### A table of mean nearest-neighbour distance and density for crystals of three elements

Consider the 13 crystals of three elements in the table below, whose mean nearest-neighbour distance and density have been obtained from PET-OMAD-S calculations run in UPET 0.3.1.

```
crystal   structure  mean nearest-neighbour distance (Å)  density (g/cm³)
Mg4As2O9      P-3c1                                1.902             4.34
Cd4HgS5      P6_3mc                                2.526             5.41
Mo2AlN     P6_3/mmc                                2.282             7.70
AlCuPt         Imm2                                2.605            11.83
Hf2N2O           Cc                                2.045            10.85
SnPb5Se6       C2/m                                3.011             8.02
Cu2AuSn3       C2/m                                2.632             9.58
PtIrSi2      Pmc2_1                                2.406            12.71
TaNbB2       P4/mmm                                2.288            10.23
ZrSi4Ge5      I-4m2                                2.422             4.19
TaVN2          P31m                                2.005            10.56
Sn4Te3Se      Pm-3m                                3.106             6.49
ScBN2        P4/mmm                                2.088             3.81
```

Sorting the crystals by density leaves the mean nearest-neighbour distance scattered, so within this table the two are not clearly related. The density is highest for PtIrSi2, at 12.71 g/cm³, and lowest for ScBN2, at 3.81 g/cm³.